**Crystals that contain zirconium and their formation energy and volume per atom**

We consider here 17 crystals that contain zirconium, whose formation energy and volume per atom were computed with PBEsol in VASP 6.6.1 and are listed in the table that follows.

| crystal | structure | formation energy (eV/atom) | volume per atom (Å³) |
|---|---|---|---|
| ZrSnTe4 | P-4m2 | -0.331 | 30.675 |
| ZrSb2O | Cmmm | -0.736 | 23.559 |
| Zr3HfSe8 | P-4m2 | -1.084 | 23.182 |
| Zr2Ta3NbSn2 | Pm | -0.159 | 19.214 |
| ZrTiS4 | R-3m | -1.200 | 17.120 |
| ZrPbBi2O6 | I-42m | -1.488 | 15.741 |
| Zr2HfTi4TaSi8 | Cm | -0.848 | 15.506 |
| ZrIr2MoSi2 | Pmn2_1 | -0.880 | 14.826 |
| Ce3ZrO8 | C2/c | -3.523 | 12.646 |
| Ba2Sc4ZrTiO12 | Pm | -3.282 | 12.457 |
| ZrTiO4 | Pmmm | -3.256 | 11.603 |
| Zr2Nb3CN4 | Immm | -1.344 | 11.146 |
| ZrNb3C2N2 | P-3m1 | -1.070 | 11.032 |
| MgZr2ZnO6 | Cm | -2.879 | 10.919 |
| Zr3HfO8 | R-3m | -3.546 | 10.767 |
| Zr2Ti3MoN6 | Cm | -1.666 | 10.269 |
| ZrTi5N6 | P-3m1 | -1.927 | 9.720 |

Taken as a whole, the table shows the volume per atom increasing with the formation energy, albeit not in every case. The tendency does not hold for Zr2Ti3MoN6 and Ce3ZrO8. Although the formation energy of Zr2Ti3MoN6 is higher (-1.666 eV/atom as against -3.523 eV/atom), its volume per atom of 10.269 Å³ is smaller than the 12.646 Å³ of Ce3ZrO8. Another case of this kind concerns ZrNb3C2N2 and ZrPbBi2O6. Although the formation energy of ZrNb3C2N2 is higher (-1.070 eV/atom, as opposed to -1.488 eV/atom for ZrPbBi2O6), its volume per atom is smaller, namely 11.032 Å³ against 15.741 Å³. Consider Zr3HfSe8 and ZrNb3C2N2. Their formation energies are nearly equal, -1.084 eV/atom against -1.070 eV/atom, whereas their volumes per atom, 23.182 Å³ against 11.032 Å³, are not. Of the crystals in the table, Zr2Ta3NbSn2 has the highest formation energy, at -0.159 eV/atom, and Zr3HfO8 the lowest, at -3.546 eV/atom. A mean formation energy of -2.673 eV/atom is found for the 7 crystals that contain oxygen, and one of -1.051 eV/atom for the remaining crystals.